Density, elastic constant C44 and volume per atom of elemental crystals

Using GPAW 26.7.0 with PBEsol, we obtained the density, elastic constant C44 and volume per atom of 16 elemental crystals, listed in the table below.

| crystal | structure | density (g/cm³) | C44 (GPa) | volume per atom (Å³) |
|---|---|---|---|---|
| Rb | hcp | 1.643 | 1 | 86.357 |
| Cs | fcc | 2.014 | 2 | 109.556 |
| Ca | P6_3/mmc | 1.636 | 6 | 40.687 |
| Ba | bcc | 3.903 | 11 | 58.427 |
| Sr | fcc | 2.798 | 12 | 51.997 |
| Tl | bcc | 12.027 | 13 | 28.218 |
| Cd | I4/mmm | 8.835 | 31 | 21.129 |
| Lu | fcc | 10.706 | 37 | 27.138 |
| Se | P3_221 | 5.488 | 40 | 23.895 |
| Se | P3_121 | 5.490 | 40 | 23.887 |
| Sb | R-3m | 6.827 | 43 | 29.618 |
| Te | P3_221 | 6.682 | 47 | 31.711 |
| Si | diamond | 2.317 | 73 | 20.128 |
| W | bcc | 19.461 | 153 | 15.687 |
| Ni | bcc | 9.283 | 178 | 10.499 |
| Fe | fcc | 9.219 | 262 | 10.059 |

Crystals with a higher elastic constant C44 mostly have a smaller volume per atom. Compare Te and Cd: the elastic constant C44 is 47 GPa for Te and 31 GPa for Cd, while the volume per atom is 31.711 Å³ and 21.129 Å³. Against the tendency, the volume per atom of Te is larger. At the top of the elastic constant C44 range stands Fe with 262 GPa. At the bottom stands Rb with 1 GPa.